### Computed band gap, ionisation energy and electron affinity across films with (11-20) faces that contain sulfur

This brief covers 9 films with (11-20) faces that contain sulfur. Their band gap, ionisation energy and electron affinity were calculated with r2SCAN, run in VASP 6.6.1. Structures come from an earlier relaxation with PBE.

```
crystal         crystal structure    film  band gap (eV)  ionisation energy (eV)  electron affinity (eV)
ZnS(11-20)                    R3m   3.8 Å          3.497                    6.50                     3.0
Mg2SeS(11-20)                 R3m  10.3 Å          3.385                    6.41                     3.0
CdS(11-20)               wurtzite  10.5 Å          2.111                    6.34                     4.2
ScTlS2(11-20)            P6_3/mmc   3.8 Å          2.987                    6.06                     3.1
LiCrSeS(11-20)                R3m   7.2 Å          0.376                    5.07                     4.7
Pb3Se2S(11-20)              P-3m1   8.7 Å          1.527                    4.93                     3.4
NaSbSeS(11-20)                R3m  10.2 Å          1.260                    4.85                     3.6
Al2CS(11-20)                  R3m   5.2 Å          0.296                    4.53                     4.2
Sc2CS(11-20)                 P3m1   5.7 Å          1.286                    3.57                     2.3
```

The largest band gap belongs to ZnS(11-20) and the smallest band gap to Al2CS(11-20). As a tendency, a larger band gap goes with a higher ionisation energy. Compare Sc2CS(11-20) with LiCrSeS(11-20): the band gap is 1.286 eV against 0.376 eV, so larger for Sc2CS(11-20), while the ionisation energy of Sc2CS(11-20) is lower, 3.57 eV against 5.07 eV.